We consider 16 crystals that contain cobalt. Their density, longitudinal speed of sound and shear modulus were calculated at the SevenNet-0 level with SevenNet 0.13.0 and are listed in the table.

| crystal | structure | density (g/cm³) | longitudinal speed of sound (km/s) | shear modulus (GPa) |
|---|---|---|---|---|
| Ti4V4Mn4FeCo3 | I4mm | 7.1 | 6.34 | 41.50 |
| Fe8CoNi3 | P-3m1 | 9.1 | 6.21 | 67.66 |
| Ti2Co2SiGe | Pmn2_1 | 6.5 | 5.98 | 42.92 |
| MnFeCo4Ni2 | P3m1 | 9.0 | 5.82 | 72.76 |
| ZnCd2Co6Si3 | Cmmm | 8.0 | 5.81 | 57.98 |
| Co2Ru3Mo3 | R32 | 10.6 | 5.70 | 63.68 |
| Co7Rh3Ru2 | P321 | 10.4 | 5.43 | 49.76 |
| CoRu4Mo3 | C2 | 10.8 | 5.43 | 50.08 |
| Ti2Al5CoCuIr | Pm | 6.4 | 5.35 | 28.63 |
| Co3Pd | P-6m2 | 9.5 | 5.15 | 58.88 |
| TaNb3Co12 | Pmm2 | 10.0 | 5.00 | 37.40 |
| CoNiPt | P4/nmm | 13.8 | 4.90 | 59.00 |
| Co2CuRu | C2/m | 9.8 | 4.81 | 34.66 |
| Fe3Co2Pt | P4/mmm | 10.9 | 4.42 | 57.53 |
| Fe2CoPt | Pmmm | 12.3 | 4.18 | 51.44 |
| CoHgPb4 | I422 | 11.6 | 2.21 | 5.94 |

As a rule, though not without exceptions, the crystals with the higher densities show the lower longitudinal speeds of sound. An example that departs from the trend is Fe8CoNi3. Its density of 9.1 g/cm³ lies above the 6.4 g/cm³ of Ti2Al5CoCuIr, yet its longitudinal speed of sound is higher: 6.21 km/s against 5.35 km/s. The same kind of deviation appears for Co2Ru3Mo3 relative to Co3Pd, since Co2Ru3Mo3 combines a higher density (10.6 g/cm³, compared with 9.5 g/cm³) with a higher longitudinal speed of sound (5.70 km/s, compared with 5.15 km/s). Among these crystals, Ti4V4Mn4FeCo3 has the highest longitudinal speed of sound, 6.34 km/s, and CoHgPb4 the lowest, 2.21 km/s. Averaged over the 3 crystals that contain titanium, the longitudinal speed of sound is 5.89 km/s. For the remaining crystals, the average is 5.01 km/s. The calculations say nothing about whether all of these crystals can be made, and several of them exist so far only on paper.